## Calculated volume per atom, Fermi velocity and density of crystals that contain boron

The following values of the volume per atom, Fermi velocity and density refer to 13 crystals that contain boron and were obtained from rSCAN calculations performed with VASP.

```
crystal,volume per atom (Å³),mean Fermi velocity (×10⁵ m/s),density (g/cm³)
AlBPN (Pmm2),11.08,8.52,3.1
ScBN2 (P4/mmm),9.30,4.61,3.7
TiB (Cmcm),10.55,4.10,4.6
AlBSbAs (P3m1),21.03,4.57,4.6
YB2 (P6/mmm),12.07,6.57,5.1
VB2 (P6/mmm),7.76,5.03,5.2
CrB (Cmcm),8.21,3.54,6.3
NbB2 (P6/mmm),9.20,8.52,6.9
NbB (Cmcm),11.52,6.08,7.5
TaSn2B (P3m1),20.92,3.11,8.5
MoB (Cmcm),10.32,6.06,8.6
HfB (Cmcm),12.83,5.06,12.2
TaB2 (P6/mmm),9.13,9.09,12.3
```

No consistent relation between the Fermi velocity and the volume per atom can be seen in these data. With almost equal Fermi velocity, namely 4.61 ×10⁵ m/s for ScBN2 and 4.57 ×10⁵ m/s for AlBSbAs, the two crystals nevertheless show a clear difference in volume per atom: 9.30 Å³ and 21.03 Å³.